Computed work function and density of states near the Fermi level for films that contain copper

For this numerical experiment the work function and density of states near the Fermi level of 6 films that contain copper were calculated with PBE+D3, using CP2K 2026.2, and the results are collected in the following table. All calculations start from crystal structures that had been relaxed beforehand with PBEsol.

```
crystal            crystal structure                     film  work function (eV)  DOS within 0.2 eV of the Fermi level (states/eV per atom)
Mg3Zn2CuO6(10-10)                  –  10 Å, Cu at the surface                5.92                                                       0.42
CuS2(001)                       Pa-3                   11.4 Å                5.05                                                       0.45
Cu3Au(111)                         –  11 Å, Cu at the surface                4.97                                                       0.36
CuAu3Sn4(100)                   C2/m                    5.4 Å                4.55                                                       0.48
Al2Cu(010)                      Cmcm                   17.5 Å                4.38                                                       0.34
LaCuSb2(100)                  P4/nmm                    6.5 Å                3.99                                                       0.46
```

At the upper end of the density of states near the Fermi level values stands CuAu3Sn4(100) with 0.48 states/eV per atom, and at the lower end stands Al2Cu(010) with 0.34 states/eV per atom. The values of density of states near the Fermi level give no useful indication of the work function within this set of crystals.